**Young's modulus and minimum optical phonon frequency across crystals of space group P4/nmm**

Here we have 12 crystals of space group P4/nmm, and the table gives their Young's modulus and minimum optical phonon frequency as we calculate them with r2SCAN in the unnamed plane-wave code.

```
crystal  Young's modulus (GPa)  min. optical phonon at Γ (cm⁻¹)
ZrVN                     363.0                            174.5
TaNbC2                   534.7                            126.9
ZrAg                     134.1                            124.7
HfNbN                    304.4                            121.5
TaVN                     403.1                            109.2
TaNbN                    300.7                             99.1
LiMgSb                    69.6                             75.4
ZrGeTe                    83.2                             68.0
ZrIrP2                   175.1                             62.9
LiMgBi                    58.5                             51.3
LaRuC                     79.3                             40.7
NaAgTe                    35.5                             30.1
```

Of all these crystals, NaAgTe shows the lowest Young's modulus at 35.5 GPa, while TaNbC2 reaches 534.7 GPa, the highest Young's modulus here. When the minimum optical phonon frequency goes up, the Young's modulus mostly goes up with it. One exception shows up with ZrAg and TaVN: ZrAg has the higher minimum optical phonon frequency (124.7 cm⁻¹ against 109.2 cm⁻¹), and still its Young's modulus is lower, 134.1 GPa against 403.1 GPa. Another pair that doesn't fit is LiMgSb and ZrIrP2. If you put their numbers side by side, the minimum optical phonon frequency is 75.4 cm⁻¹ for LiMgSb and 62.9 cm⁻¹ for ZrIrP2, so LiMgSb has the higher minimum optical phonon frequency. The Young's modulus, though, is 69.6 GPa for LiMgSb and 175.1 GPa for ZrIrP2, which makes it lower for LiMgSb. Group the 3 crystals that contain tantalum together, and their mean Young's modulus comes to 412.8 GPa. The rest come to 144.7 GPa.